## Computed values for crystals of space group R3 that contain oxygen: elastic constant C12, elastic constant C11, density and longitudinal speed of sound

The table below lists the elastic constant C12, elastic constant C11, density and longitudinal speed of sound of 16 crystals of space group R3 that contain oxygen, all calculated with PBE in the unnamed plane-wave code.

| crystal | C12 (GPa) | C11 (GPa) | density (g/cm³) | longitudinal speed of sound (km/s) |
|---|---|---|---|---|
| MgZnSi2O6 | 141.7 | 408.0 | 4.37 | 8.4 |
| ScAl3O6 | 160.6 | 392.1 | 3.89 | 9.6 |
| LaAl3O6 | 125.8 | 352.1 | 5.08 | 7.8 |
| ScAlGa2O6 | 158.9 | 346.4 | 5.03 | 7.8 |
| Li2TaPO6 | 54.0 | 330.8 | 5.87 | 7.7 |
| Sc2AlGaO6 | 159.1 | 330.7 | 4.46 | 8.0 |
| Ga3InO6 | 152.5 | 318.6 | 6.46 | 6.6 |
| LuSc2AlO6 | 146.9 | 312.9 | 5.57 | 7.2 |
| LaAl2GaO6 | 134.0 | 312.7 | 5.55 | 7.1 |
| ScAlIn2O6 | 149.4 | 299.1 | 5.65 | 6.9 |
| Hf2AlCuO6 | 173.5 | 296.6 | 8.00 | 5.6 |
| Li2TaAsO6 | 50.4 | 283.1 | 6.18 | 7.0 |
| LaSc2AlO6 | 125.7 | 271.9 | 4.77 | 7.1 |
| LaGaIn2O6 | 127.4 | 239.7 | 6.76 | 5.5 |
| LaScAlBiO6 | 144.3 | 238.2 | 6.31 | 5.7 |
| LaGaBi2O6 | 113.5 | 181.3 | 7.84 | 4.2 |

The values of density span the interval between ScAl3O6, at 3.89 g/cm³, and Hf2AlCuO6, at 8.00 g/cm³. As a rule, though not without exceptions, the crystals whose longitudinal speed of sound is higher are those whose density is lower. The comparison of Li2TaPO6 with LaAl2GaO6 runs against this pattern. Although Li2TaPO6 has a higher longitudinal speed of sound (7.7 km/s versus 7.1 km/s), its density of 5.87 g/cm³ is higher than that of LaAl2GaO6 (5.55 g/cm³). The same kind of departure appears when LaAl3O6 is compared with LaSc2AlO6. At 7.8 km/s, the longitudinal speed of sound of LaAl3O6 is higher than that of LaSc2AlO6, which is 7.1 km/s, but the density of LaAl3O6, at 5.08 g/cm³, is higher than the value of 4.77 g/cm³ for LaSc2AlO6.